### A table of bulk modulus, mean nearest-neighbour distance and shear modulus for crystals that contain aluminium

The table below lists the bulk modulus, mean nearest-neighbour distance and shear modulus of 13 crystals that contain aluminium, all calculated with PET-OMAD-S+D3(BJ) in UPET 0.3.1.

| crystal | structure | bulk modulus (GPa) | mean nearest-neighbour distance (Å) | shear modulus (GPa) |
|---|---|---|---|---|
| Al3GaSbAs2P | Pm | 70 | 2.42 | 34.7 |
| Al4Se3S | P3m1 | 39 | 2.40 | 22.9 |
| Sc5Al2N7 | R-3m | 227 | 2.15 | 160.2 |
| AlGa2BP4 | P-42m | 101 | 2.13 | 51.2 |
| Sc2AlGaN4 | Cm | 225 | 2.09 | 147.4 |
| Sc2Al3InN6 | Amm2 | 237 | 2.03 | 155.4 |
| Al2Ga4P3N3 | C222 | 126 | 2.03 | 65.1 |
| ScAl2InN4 | P-42m | 171 | 1.96 | 70.8 |
| Mg5ZnAl4N8 | P1 | 140 | 1.95 | 80.8 |
| ScAl2GaN4 | P-42m | 183 | 1.93 | 74.0 |
| AlGa2N3 | I-4m2 | 193 | 1.91 | 103.9 |
| YAl4GaN6 | Cm | 177 | 1.91 | 67.4 |
| GaAlN2 | P-4m2 | 195 | 1.90 | 106.5 |

Next, compare shear modulus and bulk modulus. In this table, a higher shear modulus usually goes along with a higher bulk modulus. Exceptions do occur, such as Mg5ZnAl4N8 compared with YAl4GaN6. With 80.8 GPa against 67.4 GPa, Mg5ZnAl4N8 has the higher shear modulus, but its bulk modulus (140 GPa) is lower than that of YAl4GaN6 (177 GPa). A quick scan shows that the bulk modulus ranges from 39 GPa for Al4Se3S up to 237 GPa for Sc2Al3InN6.

Remember that some of these crystals exist only on paper, and calculations of this kind do not show whether all of them can be made.